This table holds calculated maximum zone-centre phonon frequency without LO shift, mean nearest-neighbour distance and minimum optical phonon frequency for 16 crystals of two elements. The method was LDA, and the program was VASP 6.6.1.

| crystal | structure | max. phonon at Γ, no LO shift (cm⁻¹) | mean nearest-neighbour distance (Å) | min. optical phonon at Γ (cm⁻¹) |
|---|---|---|---|---|
| ZnGa | P4/mmm | 131.9 | 2.5222 | 87 |
| LaIn3 | Cu3Au type | 150.1 | 3.2923 | 75 |
| IrSn2 | fluorite | 154.3 | 2.7340 | 149 |
| InSb | wurtzite | 180.1 | 2.7951 | 30 |
| Mg3Sb2 | P-3m1 | 250.3 | 2.8507 | 76 |
| SrPd5 | P6/mmm | 265.8 | 2.7173 | 65 |
| NbAs | I4_1md | 269.1 | 2.5908 | 150 |
| RuGe | P2_13 | 306.1 | 2.4346 | 119 |
| SnS2 | Fd-3m | 318.9 | 2.5572 | 54 |
| LiAg2 | P2/m | 380.4 | 2.6710 | 54 |
| ZnO | P4_2/mnm | 596.9 | 1.9185 | 48 |
| MgB2 | P6/mmm | 707.8 | 1.9914 | 348 |
| Li2H | CdI2 type | 762.5 | 1.9646 | 222 |
| TiO2 | Pbcn | 823.1 | 1.8632 | 159 |
| GeO2 | I4_1/amd | 823.6 | 1.8700 | 203 |
| WO3 | P4/nmm | 1055.1 | 1.8338 | -152 |

The largest mean nearest-neighbour distance is that of LaIn3, at 3.2923 Å, and the smallest is that of WO3, at 1.8338 Å. As a rule, though not in every case, the crystals with a higher maximum zone-centre phonon frequency without LO shift have a smaller mean nearest-neighbour distance. Mg3Sb2 and ZnGa go against this tendency. The maximum zone-centre phonon frequency without LO shift of Mg3Sb2 is 250.3 cm⁻¹ and that of ZnGa is 131.9 cm⁻¹, but the mean nearest-neighbour distance of Mg3Sb2, 2.8507 Å, is larger than that of ZnGa, 2.5222 Å.

The table lists some phonon frequencies as negative. These are imaginary frequencies and show that this form of the structure is not stable.